### Table of shear modulus and basal-plane thermal expansion coefficient at 300 K for crystals of space group I4/mmm

This page lists the shear modulus and basal-plane thermal expansion coefficient at 300 K of 14 crystals of space group I4/mmm. I calculated all values with PET-OMAD-S in UPET 0.3.1.

```json
[
  {"crystal": "Sc3AlN4", "shear modulus (GPa)": 163, "basal-plane thermal expansion coefficient at 300 K (×10⁻⁶/K)": 15},
  {"crystal": "Sc3InN4", "shear modulus (GPa)": 133, "basal-plane thermal expansion coefficient at 300 K (×10⁻⁶/K)": 9},
  {"crystal": "NbMo2", "shear modulus (GPa)": 79, "basal-plane thermal expansion coefficient at 300 K (×10⁻⁶/K)": 5},
  {"crystal": "TiGa3", "shear modulus (GPa)": 68, "basal-plane thermal expansion coefficient at 300 K (×10⁻⁶/K)": 11},
  {"crystal": "TiMo2", "shear modulus (GPa)": 65, "basal-plane thermal expansion coefficient at 300 K (×10⁻⁶/K)": 5},
  {"crystal": "ScAu2", "shear modulus (GPa)": 51, "basal-plane thermal expansion coefficient at 300 K (×10⁻⁶/K)": 12},
  {"crystal": "LuAu2", "shear modulus (GPa)": 42, "basal-plane thermal expansion coefficient at 300 K (×10⁻⁶/K)": 15},
  {"crystal": "Hf2Cd", "shear modulus (GPa)": 41, "basal-plane thermal expansion coefficient at 300 K (×10⁻⁶/K)": 17},
  {"crystal": "BaO2", "shear modulus (GPa)": 39, "basal-plane thermal expansion coefficient at 300 K (×10⁻⁶/K)": 35},
  {"crystal": "HfAu2", "shear modulus (GPa)": 36, "basal-plane thermal expansion coefficient at 300 K (×10⁻⁶/K)": 13},
  {"crystal": "Sr2Bi", "shear modulus (GPa)": 20, "basal-plane thermal expansion coefficient at 300 K (×10⁻⁶/K)": 18},
  {"crystal": "K2HgO2", "shear modulus (GPa)": 15, "basal-plane thermal expansion coefficient at 300 K (×10⁻⁶/K)": 38},
  {"crystal": "Rb2HgO2", "shear modulus (GPa)": 12, "basal-plane thermal expansion coefficient at 300 K (×10⁻⁶/K)": 37},
  {"crystal": "InAu2", "shear modulus (GPa)": 10, "basal-plane thermal expansion coefficient at 300 K (×10⁻⁶/K)": 22}
]
```

I see a general tendency for a higher shear modulus to go with a smaller basal-plane thermal expansion coefficient at 300 K. One exception is Sc3AlN4: its shear modulus is higher than that of TiMo2 (163 GPa against 65 GPa), yet its basal-plane thermal expansion coefficient at 300 K is larger (15 ×10⁻⁶/K against 5 ×10⁻⁶/K).